Crystals that contain magnesium: calculated volume per atom, elastic constant C44 and Debye temperature

The volume per atom, elastic constant C44 and Debye temperature given here for 7 crystals that contain magnesium are results of PBEsol calculations run in the unnamed plane-wave code.

\begin{tabular}{lrrr}
\hline
crystal & volume per atom (Å³) & C44 (GPa) & elastic Debye temperature (K) \\
\hline
RbMgF3 (cubic perovskite) & 13.4 & 49 & 462 \\
Mg2InAgS4 (I-42m) & 23.2 & 24 & 254 \\
Mg4TeSe2S (P3m1) & 26.8 & 12 & 232 \\
MgMnF6 (Fm-3m) & 13.5 & 23 & 514 \\
MgSnO3 (R32) & 11.3 & 79 & 557 \\
MgAu (CsCl type) & 17.3 & 58 & 224 \\
Mg4CdSe2S3 (R3m) & 24.4 & 15 & 264 \\
\hline
\end{tabular}

Among these crystals, the Debye temperature is highest for MgSnO3 (557 K) and lowest for MgAu (224 K). As a tendency, the Debye temperature and the volume per atom move in opposite directions. An exception appears when Mg4CdSe2S3 is compared with MgAu. With a Debye temperature of 264 K against 224 K, Mg4CdSe2S3 has the higher Debye temperature, while its volume per atom (24.4 Å³) is larger than that of MgAu (17.3 Å³).